We calculated the Poisson's ratio and Fermi velocity of 9 crystals that contain platinum with PBEsol, using VASP, and collect the results in the table below.

```json
[
  {"crystal": "MnPt (R-3m)", "Poisson's ratio": 0.344, "mean Fermi velocity (×10⁵ m/s)": 3.7},
  {"crystal": "FePt2Mo (P4/mmm)", "Poisson's ratio": 0.274, "mean Fermi velocity (×10⁵ m/s)": 4.5},
  {"crystal": "AuPt (WC type)", "Poisson's ratio": 0.384, "mean Fermi velocity (×10⁵ m/s)": 7.2},
  {"crystal": "Li2AlPt (F-43m)", "Poisson's ratio": 0.305, "mean Fermi velocity (×10⁵ m/s)": 8.7},
  {"crystal": "CoPt (Pmma)", "Poisson's ratio": 0.335, "mean Fermi velocity (×10⁵ m/s)": 3.2},
  {"crystal": "Ga2FePt (P4/mmm)", "Poisson's ratio": 0.380, "mean Fermi velocity (×10⁵ m/s)": 4.7},
  {"crystal": "Ti2CrPt (Heusler)", "Poisson's ratio": 0.333, "mean Fermi velocity (×10⁵ m/s)": 3.0},
  {"crystal": "LiTiFePt (F-43m)", "Poisson's ratio": 0.328, "mean Fermi velocity (×10⁵ m/s)": 2.5},
  {"crystal": "CuAgPt2 (P4/mmm)", "Poisson's ratio": 0.381, "mean Fermi velocity (×10⁵ m/s)": 4.0}
]
```

With a Poisson's ratio of 0.384, AuPt stands at the upper end of the range, while FePt2Mo, at 0.274, marks the lower end. Across the crystals listed, the Fermi velocity gives no reliable indication of the Poisson's ratio.